# Computed density of states near the Fermi level, Fermi velocity and degree of spin polarisation near the Fermi level for elemental crystals

We computed the density of states near the Fermi level, Fermi velocity and degree of spin polarisation near the Fermi level of 6 elemental crystals at the LAK level in VASP, and the table gathers the values. Before the calculations reported here, each structure was relaxed with PBEsol.

```
crystal   DOS within 0.2 eV of the Fermi level (states/eV per atom)  mean Fermi velocity (×10⁵ m/s)  degree of spin polarisation (%)
Co (fcc)                                                      0.559                            5.95                             58.6
Fe (bcc)                                                      0.602                            5.18                             65.5
Co (bcc)                                                      0.809                            5.58                             69.9
Ni (bcc)                                                      0.984                            4.36                             72.1
Ni (hcp)                                                      1.050                            3.44                             76.4
Ni (fcc)                                                      1.081                            3.85                             77.3
```

Here the order by density of states near the Fermi level matches the order by degree of spin polarisation near the Fermi level entry for entry. The mean density of states near the Fermi level is 1.038 states/eV per atom among the 3 entries that contain nickel and 0.657 states/eV per atom among those that do not. The density of states near the Fermi level is highest for Ni (fcc) (1.081 states/eV per atom) and lowest for Co (fcc) (0.559 states/eV per atom).